Using GPAW 26.7.0 at the r2SCAN level, we computed the density, lattice parameter a and minimum direct gap of 11 crystals of space group P3m1 that contain antimony. The table collects these results. The column with the mean atomic mass comes straight from the formula, not from the calculations.

\begin{tabular}{lrrrr}
\hline
crystal & mean atomic mass (u) & density (g/cm³) & a (Å) & minimum direct gap (eV) \\
\hline
YGaSb2 & 101 & 4.738 & 4.527 & 0.612 \\
Ga5InSb6 & 99 & 5.565 & 4.379 & 0.155 \\
AlGa4InSb6 & 96 & 5.345 & 4.367 & 0.194 \\
Al2GaSb2As & 74 & 4.542 & 4.240 & 0.660 \\
Al2GaSb2P & 66 & 4.233 & 4.189 & 0.572 \\
AlGaSbAs & 73 & 4.722 & 4.162 & 0.756 \\
AlGaSbP & 62 & 4.233 & 4.085 & 0.736 \\
Al6SbAs5 & 55 & 3.802 & 4.075 & 1.325 \\
InBSbAs & 81 & 5.823 & 3.960 & 0.223 \\
B3Sb2As & 58 & 5.861 & 3.606 & 1.242 \\
AlB2SbP2 & 39 & 3.828 & 3.603 & 0.809 \\
\hline
\end{tabular}

Compare the mean atomic mass with the lattice parameter a: where one is higher, the other is usually larger too. Compare InBSbAs with Al2GaSb2P. Although InBSbAs has the higher mean atomic mass of the two (81 u against 66 u), its lattice parameter a of 3.960 Å is smaller than the 4.189 Å of Al2GaSb2P. Of the crystals in the table, YGaSb2 has the largest lattice parameter a, 4.527 Å, and AlB2SbP2 has the smallest, 3.603 Å.